# Computed values for crystals of three elements: minimum direct gap and density

Below, 8 crystals of three elements are compared by their minimum direct gap and density, each calculated with HSE06 as implemented in the unnamed plane-wave code.

| crystal | structure | minimum direct gap (eV) | density (g/cm³) |
|---|---|---|---|
| BaMoO4 | I4_1/a | 5.7 | 4.88 |
| ZrTiO4 | Pmc2_1 | 4.7 | 3.03 |
| MgNiO3 | R-3 | 3.3 | 4.72 |
| Mg4Te3S | Cm | 2.7 | 3.47 |
| Ag2SiSe3 | Cmc2_1 | 1.8 | 5.31 |
| HgPbTe2 | P-4m2 | 1.4 | 6.62 |
| Al2In3N5 | R3m | 1.3 | 5.81 |
| Al2In3Sb5 | R3m | 0.9 | 5.11 |

Of all entries, HgPbTe2 shows the highest density, 6.62 g/cm³, and ZrTiO4 the lowest, 3.03 g/cm³. Looking down the table, the crystals with a larger minimum direct gap mostly show a lower density.

BaMoO4 does not fit this tendency: its minimum direct gap is larger than that of Mg4Te3S (5.7 eV against 2.7 eV), yet its density is higher (4.88 g/cm³ against 3.47 g/cm³). Likewise, the minimum direct gap of HgPbTe2 (1.4 eV) is larger than that of Al2In3Sb5 (0.9 eV), even though the density of HgPbTe2 is higher: 6.62 g/cm³ against 5.11 g/cm³. The mean density is 4.21 g/cm³ among the 3 crystals that contain oxygen and 5.26 g/cm³ among the rest.